Crystals of space group Pmc2_1: density and Young's modulus

Calculations with PET-MAD-S 1.6 in UPET gave the density and Young's modulus of 10 crystals of space group Pmc2_1. The table below shows the results.

```
crystal   density (g/cm³)  Young's modulus (GPa)
Al2PN               2.775                    186
GaBP2               3.801                    206
MgZnSe2             4.190                     57
CdZnS2              4.503                     60
Ga2PN               4.977                    174
Y2MgGeSb            5.384                     58
In2PN               5.672                    104
TiPdSi2             5.936                    101
PdPtSi2             9.942                    179
PdPtSiGe           10.690                    155
```

GaBP2 has the highest Young's modulus in the table (206 GPa). The lowest belongs to MgZnSe2 (57 GPa). These crystals show no clear trend in the Young's modulus with the density.

Going down the group gives the series Al2PN 186 GPa, Ga2PN 174 GPa, In2PN 104 GPa. The Young's modulus drops at every step. The 4 crystals that contain phosphorus have a mean Young's modulus of 168 GPa. The others have a mean of 102 GPa.